# Density and volume per atom of crystals that contain tungsten

This page collects 10 crystals that contain tungsten together with their density and volume per atom, which we calculated with optB86b-vdW using VASP. The mean atomic mass in the table was not calculated but simply worked out from each formula.

\begin{tabular}{lrrrr}
\hline
crystal & structure & mean atomic mass (u) & density (g/cm³) & volume per atom (Å³) \\
\hline
WMoN2 & Pmc2\_1 & 77 & 12.67 & 10.1 \\
NbW2CN2 & P3m1 & 83 & 13.13 & 10.6 \\
W2N3 & P6\_3/mmc & 82 & 12.08 & 11.3 \\
WSi2 & I4/mmm & 80 & 9.77 & 13.6 \\
Ta2W3 & R-3m & 183 & 18.32 & 16.6 \\
WTeS & R3m & 114 & 8.96 & 21.2 \\
NbWSe4 & P-6m2 & 99 & 7.70 & 21.3 \\
TaWTe2Se2 & P-6m2 & 130 & 9.11 & 23.6 \\
WTe2 & P6\_3/mmc & 146 & 9.55 & 25.4 \\
HfWTe4 & P3m1 & 145 & 8.77 & 27.5 \\
\hline
\end{tabular}

Crystals with a larger volume per atom mostly have a lower density, although the trend is not strict. Ta2W3 and WMoN2 break the pattern: Ta2W3 has the larger volume per atom of the two (16.6 Å³ versus 10.1 Å³), and still its density (18.32 g/cm³) is higher than that of WMoN2 (12.67 g/cm³).

Density is the mean atomic mass divided by the volume per atom, so the higher density of Ta2W3 compared with WMoN2, despite its larger volume per atom, comes down to heavier atoms: 183 u on average for Ta2W3 against 77 u for WMoN2. WTe2 and WTeS also go against the tendency. The volume per atom of WTe2 is larger at 25.4 Å³, compared with 21.2 Å³ for WTeS, but its density is higher, 9.55 g/cm³ against 8.96 g/cm³. WTe2 ends up denser than WTeS even though its volume per atom is larger. The explanation lies in the mean atomic mass, 146 u for WTe2 against 114 u for WTeS, because density is that mass divided by the volume per atom. The 4 crystals that contain tellurium have a mean density of 9.10 g/cm³, while the others average 12.28 g/cm³.